# The density of states near the Fermi level and distance to the site's neighbours of point defects in crystals that contain aluminium from calculation

For 10 point defects in crystals that contain aluminium, the table gives the density of states near the Fermi level and distance to the site's neighbours as calculated with PBEsol in VASP.

| crystal | crystal structure | defect | DOS within 0.4 eV of the Fermi level (states/eV per atom) | mean distance to neighbours (Å) |
|---|---|---|---|---|
| AlGaPN | Pmm2 | 12.5% Ge | 0.066 | 1.9817 |
| YAl2Ge2 | P-3m1 | Ga-doped, cell of 30 atoms | 0.293 | 2.5150 |
| AlNi | CsCl type | Sn-doped, cell of 32 atoms | 0.415 | 2.5567 |
| Al2Cu | I4/mcm | 25% Pt | 0.337 | 2.5755 |
| MnAl | CsCl type | Cd-doped, cell of 32 atoms | 0.905 | 2.6042 |
| AlCu | P-1 | 6.67% Ag | 0.197 | 2.6070 |
| Al4Ni3Cu | R-3m | 25% Ga | 0.334 | 2.6605 |
| Al4NiCuW2 | P4/mmm | 25% Nb | 0.718 | 2.7430 |
| Al7Co | P2/m | 14.3% Ge | 0.438 | 2.8527 |
| Nb3Al | Pm-3n | Mo-doped, cell of 32 atoms | 1.241 | 2.9621 |

The density of states near the Fermi level ranges from 0.066 states/eV per atom for AlGaPN with 12.5% Ge to 1.241 states/eV per atom for Mo-doped Nb3Al. Where the density of states near the Fermi level is higher, the distance to the site's neighbours is mostly larger as well. One exception is Sn-doped AlNi, whose density of states near the Fermi level (0.415 states/eV per atom) is higher than that of AlCu with 6.67% Ag (0.197 states/eV per atom) while its distance to the site's neighbours (2.5567 Å) is smaller than that of AlCu with 6.67% Ag (2.6070 Å).